# Calculated c-axis Drude plasma energy, elastic constant C13, electron mean free path at 300 K and Debye temperature of crystals that contain copper

Below are the c-axis Drude plasma energy, elastic constant C13, electron mean free path at 300 K and Debye temperature of 7 crystals that contain copper. All values were calculated with PBEsol, using the unnamed code.

```
crystal    structure  c-axis Drude plasma energy (eV)  C13 (GPa)  electron mean free path at 300 K (nm)  elastic Debye temperature (K)
AlCuIr          P3m1                            4.989        119                                    6.5                         374.39
Al3NiCuIr       P4mm                            3.119        139                                   20.3                         463.56
Al4CuRh         I422                            5.328         82                                    7.0                         368.49
Cu3AgPt2        P3m1                            5.642        121                                   28.7                         315.83
AlCu2Ag        P-3m1                            7.018         90                                   17.8                         331.87
CuAuSn2        P-3m1                            6.938         64                                   13.5                         217.17
ZrCu2Si2      I4/mmm                            2.988        117                                   13.2                         470.10
```

Crystals with a higher c-axis Drude plasma energy mostly have a lower Debye temperature. Compare AlCu2Ag with Cu3AgPt2: the c-axis Drude plasma energy is 7.018 eV and 5.642 eV, so AlCu2Ag has the higher c-axis Drude plasma energy. The Debye temperature of AlCu2Ag (331.87 K) is nevertheless higher than that of Cu3AgPt2 (315.83 K). With c-axis Drude plasma energy values of 7.018 eV and 6.938 eV, AlCu2Ag and CuAuSn2 are nearly alike in this respect, yet their Debye temperature is 331.87 K and 217.17 K, respectively. Highest value of Debye temperature: ZrCu2Si2, 470.10 K. Lowest value: CuAuSn2, 217.17 K.